## The minimum direct gaps of crystals that contain thallium

For 10 crystals that contain thallium, the minimum direct gaps were calculated with PBEsol, using VASP 6.6.1. The results are collected in the table that follows. Relaxation of the crystal structures preceded these calculations and was carried out with PBE. The column for mean atomic mass stands apart from the others, since it is obtained from the formula alone.

```
crystal	structure	minimum direct gap (eV)	mean atomic mass (u)
CsTlCl3	Fm-3m	1.5	89
Tl3IrF6	Fm-3m	1.2	92
Tl3BiF6	Fm-3m	2.7	94
CsTlIF2	Imm2	2.0	100
Ga4Tl4TeSe6S	Amm2	0.5	108
CsTlBr3	Fm-3m	1.0	115
TlCl	rock salt	2.4	120
Tl3AsSe2S	Cm	0.9	125
TlAu3S2	C2/m	0.7	143
Tl3I2Br	P-6m2	1.9	158
```

The mean atomic mass does not appear to follow the minimum direct gap in any recognisable way here.